Maximum zone-centre phonon frequency without LO shift, volume per atom and minimum optical phonon frequency of crystals of space group I4mm

For 7 crystals of space group I4mm, the maximum zone-centre phonon frequency without LO shift, volume per atom and minimum optical phonon frequency given here were calculated with SevenNet-l3i5, using SevenNet 0.13.0.

```
crystal,"max. phonon at Γ, no LO shift (cm⁻¹)",volume per atom (Å³),min. optical phonon at Γ (cm⁻¹)
Mn2Ag3Pd3,210,16.16,70
BaSrIrO4,583,15.13,59
TaNbCrC3,765,10.69,89
Ti2VCN2,687,9.52,153
BaCuSnSe4,222,27.84,21
Zr4Ti4Ag3Au,220,19.40,38
SrLaAlO4,625,12.93,108
```

The highest minimum optical phonon frequency in the table belongs to Ti2VCN2 (153 cm⁻¹), the lowest to BaCuSnSe4 (21 cm⁻¹). For most pairs of crystals in the table, the one with the higher minimum optical phonon frequency has the smaller volume per atom. The tendency does not hold for Mn2Ag3Pd3 and BaSrIrO4. With a minimum optical phonon frequency of 70 cm⁻¹, Mn2Ag3Pd3 exceeds BaSrIrO4 (59 cm⁻¹) in this respect, but its volume per atom of 16.16 Å³ is larger than that of BaSrIrO4, which is 15.13 Å³.